**Band gap, mean nearest-neighbour distance and density of crystals of space group P3m1**

Calculated band gap, mean nearest-neighbour distance and density for 8 crystals of space group P3m1 follow. Method: GFN1-xTB, program: tblite 0.8.0. Mean atomic mass follows directly from composition and needs no calculation. Calculations like these say nothing about synthesis. Some of the crystals listed exist only on paper.

| crystal | band gap (eV) | mean atomic mass (u) | mean nearest-neighbour distance (Å) | density (g/cm³) |
|---|---|---|---|---|
| Si7GeC8 | 2.5 | 23 | 1.94 | 3.323 |
| Si3Ge2C5 | 2.7 | 29 | 1.95 | 4.109 |
| B3AsP2 | 1.8 | 28 | 1.99 | 3.802 |
| Si4Ge2PbC3 | 0.0 | 50 | 2.11 | 5.177 |
| Si5Ge3 | 0.2 | 45 | 2.44 | 3.262 |
| Ge11Sn | 0.0 | 76 | 2.51 | 5.097 |
| WMo3Se7S | 0.6 | 88 | 2.55 | 7.519 |
| NbMo3Se7S | 0.0 | 80 | 2.55 | 6.996 |

A larger mean nearest-neighbour distance generally goes with a smaller band gap, though not in every case. An exception: WMo3Se7S has a larger mean nearest-neighbour distance than Si4Ge2PbC3 (2.55 Å, 2.11 Å), while its band gap of 0.6 eV is larger than the 0.0 eV of Si4Ge2PbC3. For the 3 crystals that contain carbon, the mean band gap comes to 1.7 eV. The other crystals give 0.5 eV.